For 11 crystals that contain selenium, we calculated extinction coefficient at 193 nm and formation energy with PBEsol, using VASP 6.6.1. The results are given in the following table. The mean atomic mass listed in the table is not a calculated result. It follows directly from the chemical formula.

<table>
<tr><th>crystal</th><th>structure</th><th>extinction coefficient at 193 nm</th><th>formation energy (eV/atom)</th><th>mean atomic mass (u)</th></tr>
<tr><td>Ag4TeSeS4</td><td>Cm</td><td>1.698</td><td>-0.0309</td><td>76.6</td></tr>
<tr><td>In4Cu4SeS7</td><td>Imm2</td><td>1.748</td><td>-0.4945</td><td>63.6</td></tr>
<tr><td>InCuSe2</td><td>P-4m2</td><td>1.911</td><td>-0.4078</td><td>84.1</td></tr>
<tr><td>Pb3Te2Se</td><td>I4/mmm</td><td>1.780</td><td>-0.4101</td><td>159.3</td></tr>
<tr><td>ZrZnCu2Se4</td><td>I-42m</td><td>1.667</td><td>-0.5896</td><td>74.9</td></tr>
<tr><td>HgSnSe</td><td>P4/nmm</td><td>1.516</td><td>-0.2861</td><td>132.8</td></tr>
<tr><td>Cu2ZnSnSe4</td><td>I-42m</td><td>2.128</td><td>-0.3655</td><td>78.4</td></tr>
<tr><td>ZnPb3Se4</td><td>Pm-3m</td><td>1.521</td><td>-0.3996</td><td>125.4</td></tr>
<tr><td>ZnSe</td><td>rock salt</td><td>2.075</td><td>-0.4081</td><td>72.2</td></tr>
<tr><td>Sn3Te2Se</td><td>I4/mmm</td><td>2.003</td><td>-0.3232</td><td>115.1</td></tr>
<tr><td>Zr2Zn2Cu3AgSe8</td><td>C2</td><td>1.613</td><td>-0.5808</td><td>77.7</td></tr>
</table>

No clear connection between the extinction coefficient at 193 nm and the mean atomic mass can be seen in these data. The highest extinction coefficient at 193 nm in the table belongs to Cu2ZnSnSe4, at 2.128, and the lowest to HgSnSe, at 1.516.